The table below lists formation energy, elastic constant C44, elastic constant C13 and maximum zone-centre phonon frequency without LO shift for 10 crystals that contain manganese, all calculated at the PET-OMat-S level with UPET 0.3.1.

| crystal | structure | formation energy (eV/atom) | C44 (GPa) | C13 (GPa) | max. phonon at Γ, no LO shift (cm⁻¹) |
|---|---|---|---|---|---|
| Nb5Mn5Si6 | P31m | -0.422 | 75.7 | 86 | 414.4 |
| Mn4SiGe3 | R3 | -0.207 | 82.7 | 50 | 377.8 |
| Mn6AlSn | P-6m2 | 0.016 | 51.8 | 46 | 301.5 |
| MnFe5Co2Ni2 | P4/mmm | 0.035 | 102.3 | 123 | 268.6 |
| Mn3Co3Sn2 | P-4m2 | 0.061 | 70.2 | 104 | 257.2 |
| Mn4FeNi5 | P4/mmm | -0.037 | 102.9 | 156 | 256.1 |
| Mn2PdIr | P4/mmm | -0.168 | 92.4 | 116 | 254.0 |
| MnNi | CsCl type | -0.068 | 98.5 | 152 | 243.1 |
| Mn3PtRu2Sb3 | P3m1 | -0.094 | 2.8 | 87 | 200.8 |
| CaMnPb | P4/nmm | -0.114 | 25.0 | 31 | 182.2 |

- Where the elastic constant C13 is higher, the elastic constant C44 is usually higher too.
- For Mn3Co3Sn2 and Mn4SiGe3, things go the other way: Mn3Co3Sn2 leads in elastic constant C13 with 104 GPa against 50 GPa, but its elastic constant C44 is lower, at 70.2 GPa compared with 82.7 GPa.
- Another exception concerns Mn3PtRu2Sb3 and Mn6AlSn. With 87 GPa against 46 GPa, Mn3PtRu2Sb3 has the higher elastic constant C13 of the two, but its elastic constant C44 (2.8 GPa) is lower than that of Mn6AlSn (51.8 GPa).
- The elastic constant C13 of Nb5Mn5Si6 (86 GPa) is close to that of Mn3PtRu2Sb3 (87 GPa), but the elastic constant C44 is not: 75.7 GPa compared with 2.8 GPa.